Calculated elastic constant C44 and volume per atom for crystals of space group I4_1/a

We calculated elastic constant C44 and volume per atom for 20 crystals of space group I4_1/a. The runs used PET-OMAD-S in UPET. Results are in the table.

```
crystal,C44 (GPa),volume per atom (Å³)
BiVO4,46.4,12.575
BaMoO4,26.4,16.453
CaWO4,28.0,12.805
ZrHfO4,35.0,10.978
SrWSe4,11.9,28.564
NaIO4,10.1,14.447
ZrSiO4,91.4,9.774
InAsO4,35.8,11.044
SrMoO4,32.9,14.357
BiSbO4,22.6,13.502
BaWO4,26.1,16.538
WPbS4,11.7,24.539
CaMoSe4,12.1,26.253
CaMoO4,32.7,12.757
HfGeO4,77.8,10.223
WAsSe4,7.4,21.320
SrMoS4,14.8,24.823
HfSiO4,96.9,9.613
NiAu2O4,35.5,11.589
NaReO4,12.6,13.979
```

Crystals with a higher elastic constant C44 mostly have a smaller volume per atom. Compare SrMoS4 and NaIO4. Elastic constant C44: 14.8 GPa and 10.1 GPa. Volume per atom: 24.823 Å³ and 14.447 Å³. So SrMoS4 has the higher elastic constant C44 but the larger volume per atom. For crystals that contain oxygen (15 of them), the average volume per atom is 12.709 Å³. For the others it is 25.100 Å³.